Table of mean nearest-neighbour distance and surface energy for films with (001) faces that contain tantalum

The table below lists the mean nearest-neighbour distance and surface energy of 8 films with (001) faces that contain tantalum, all calculated with SevenNet-0 in SevenNet.

```
crystal,crystal structure,film,mean nearest-neighbour distance (Å),surface energy (J/m²)
TaAlO4(001),C2/m,12.3 Å,1.88,0.7
TaNO(001),C2/m,12.8 Å,1.95,1.1
Ta4N5(001),I4/m,4.3 Å,2.04,1.4
Ta4C5(001),I4/m,6.6 Å,2.14,1.9
Ta2NbC3(001),I4/mmm,6.7 Å,2.18,1.7
HfTa2Si6(001),C222,19.9 Å,2.58,1.6
TaSi2(001),I4/mmm,8.2 Å,2.64,1.4
Ta(001),bcc,6.6 Å,2.82,2.7
```

Ta(001) has the highest surface energy in the table at 2.7 J/m², and TaAlO4(001) the lowest at 0.7 J/m². Crystals with a larger mean nearest-neighbour distance mostly have a higher surface energy as well, though not in every case. TaSi2(001) and Ta4C5(001) go against this. TaSi2(001) has the larger mean nearest-neighbour distance of the two (2.64 Å against 2.14 Å), yet its surface energy is lower: 1.4 J/m² against 1.9 J/m².